Data: formation energy, density, density of states near the Fermi level and volume per atom of 9 crystals that contain molybdenum, each value calculated in GPAW with r2SCAN.

```
crystal                formation energy (eV/atom)  density (g/cm³)  DOS within 0.2 eV of the Fermi level (states/eV per atom)  volume per atom (Å³)
AlMo (Cmmm)                                -0.167              6.7                                                       0.53                 15.16
WMo5 (C2/m)                                -0.001             11.7                                                       0.53                 15.73
HfMoC2 (P-4m2)                             -0.082              8.8                                                       0.48                 14.12
TiMo (Cmmm)                                -0.072              7.5                                                       1.13                 15.85
W2Mo3N5 (P-6m2)                            -0.328             11.9                                                       0.58                 10.15
TiMoSi (half-Heusler)                       0.321              5.4                                                       0.85                 17.62
Ta2NbMoP4 (P3m1)                           -0.951              9.0                                                       0.30                 15.53
TiCu2Mo (P4mm)                              0.104              8.1                                                       1.03                 13.96
RuMo (CsCl type)                            0.325             10.9                                                       1.17                 14.99
```

The highest density of states near the Fermi level belongs to RuMo (1.17 states/eV per atom), the lowest density of states near the Fermi level to Ta2NbMoP4 (0.30 states/eV per atom). Crystals with a higher formation energy mostly have a higher density of states near the Fermi level as well.

Compare HfMoC2 with W2Mo3N5: the formation energy is -0.082 eV/atom and -0.328 eV/atom, so HfMoC2 has the higher formation energy. The density of states near the Fermi level of HfMoC2 (0.48 states/eV per atom) is nevertheless lower than that of W2Mo3N5 (0.58 states/eV per atom). Of the crystals in the table, 3 contain titanium. Their mean density of states near the Fermi level is 1.00 states/eV per atom, against 0.60 states/eV per atom for the remaining ones.